**Calculated Poisson's ratio, mean nearest-neighbour distance and transverse speed of sound of crystals of space group P6_3/mmc**

This table holds calculated Poisson's ratio, mean nearest-neighbour distance and transverse speed of sound for 12 crystals of space group P6_3/mmc. The method was MACE-MPA-0, and the program was MACE 0.3.16.

| crystal | Poisson's ratio | mean nearest-neighbour distance (Å) | transverse speed of sound (km/s) |
|---|---|---|---|
| Na2AgSn | 0.32 | 3.0525 | 1.661 |
| Cu3Ir | 0.36 | 2.6025 | 1.988 |
| GdAlHg | 0.22 | 2.8890 | 2.153 |
| Li2AgP | 0.30 | 2.5247 | 2.463 |
| VCu3 | 0.34 | 2.5994 | 2.473 |
| SrO | 0.31 | 2.5041 | 2.662 |
| MgHfSi | 0.26 | 2.7142 | 2.910 |
| ScZn4AlO7 | 0.34 | 1.9786 | 3.387 |
| YScO3 | 0.30 | 2.1175 | 3.831 |
| WMoN2 | 0.29 | 2.1613 | 4.086 |
| ScN | 0.30 | 2.1540 | 4.617 |
| Si | 0.24 | 2.3678 | 4.840 |

In most cases, where the mean nearest-neighbour distance is larger, the transverse speed of sound is lower. Si goes against this. Its mean nearest-neighbour distance is larger than that of ScZn4AlO7 (2.3678 Å against 1.9786 Å). Yet its transverse speed of sound is higher (4.840 km/s against 3.387 km/s). Of all entries, Na2AgSn shows the largest mean nearest-neighbour distance, 3.0525 Å. At the other end is ScZn4AlO7, with 1.9786 Å.